This table covers 12 crystals of space group I4/mmm. For each, it gives the elastic constant C44, product of resistivity and mean free path and elastic constant C11, calculated with PBEsol in the unnamed code.

```
crystal,C44 (GPa),resistivity × mean free path (×10⁻¹⁶ Ω m²),C11 (GPa)
TaAl3,109.9,50.1,259.90
ScAu2,64.1,15.9,167.85
RbO2,1.1,13.4,36.87
BaMg4,15.6,12.6,21.20
Ti2VC3,187.9,11.6,538.89
Sc2AlC2,82.6,11.2,246.09
TaW2,122.0,9.6,479.57
Ta2AgRu,115.0,8.4,243.22
CuAg3,54.6,8.1,146.20
Ta2PtRu,131.0,7.9,327.75
NiCu2Pt,93.8,6.8,257.40
TiW2,49.6,6.6,359.22
```

Crystals with a higher elastic constant C11 tend to have a higher elastic constant C44. Compare TiW2 with Ta2AgRu. The elastic constant C11 of TiW2 is higher, at 359.22 GPa against 243.22 GPa. But its elastic constant C44 is lower, at 49.6 GPa against 115.0 GPa.